The table lists the density, bulk modulus and Debye temperature of 11 crystals of space group C2/m. All values were calculated with MACE-MPA-0 in MACE 0.3.16.

```
crystal    density (g/cm³)  bulk modulus (GPa)  elastic Debye temperature (K)
Zr4HfN5               8.40               254.8                          565.3
Al7Ni                 3.36                93.5                          383.7
Nb3AlCo8              8.64               220.4                          443.6
WMo3                 12.42               324.7                          417.8
Fe3Ni2                8.17               167.9                          402.1
BaSr2Ca15             1.88                16.0                          183.3
LaYRu4As4             8.44               125.0                          324.1
CaCd2C3N6             3.76                80.8                          349.2
FePd3                10.49               164.2                          327.9
SrCa2Te3              4.42                33.5                          228.7
ThHf2O6               8.47               133.8                          361.1
```

In most cases, a higher Debye temperature goes with a higher bulk modulus. Compare Al7Ni with FePd3. The Debye temperature of Al7Ni is higher, at 383.7 K against 327.9 K. But its bulk modulus is lower, at 93.5 GPa against 164.2 GPa.